### Calculated distance to the site's neighbours and change in volume per atom of point defects in crystals that contain tin

We calculate the distance to the site's neighbours and change in volume per atom of 10 point defects in crystals that contain tin with r2SCAN+D3(BJ), using GPAW 26.7.0, and collect the results in the table below.

| crystal | crystal structure | defect | mean distance to neighbours (Å) | change in volume (%) |
|---|---|---|---|---|
| TiSn2Se2S4 | P3m1 | 25% Al | 2.517 | −3.192 |
| SnO | Pmn2_1 | 25% F, −0.5% biaxial strain in the (010) plane | 2.364 | −2.995 |
| SnSeS | P3m1 | 20% P | 2.434 | −2.272 |
| CuAg11Sn4 | Pmm2 | 25% Ge | 2.905 | −1.972 |
| BaSnF4 | P4/nmm | Pb-doped, cell of 24 atoms | 2.318 | 0.558 |
| SnC | P6_3mc | 25% N | 2.171 | 0.906 |
| Pt2SnSe6 | P-3m1 | 25% In | 2.717 | 1.182 |
| Sn2SeS3 | P3m1 | Sb-doped, cell of 24 atoms | 2.897 | 1.358 |
| HfSn4Se10 | P-3m1 | 25% Bi | 2.838 | 1.454 |
| Si2Ge3SnN8 | Imm2 | Bi-doped, cell of 28 atoms | 2.229 | 6.593 |

In this table the distance to the site's neighbours does not follow the change in volume per atom in any clear way.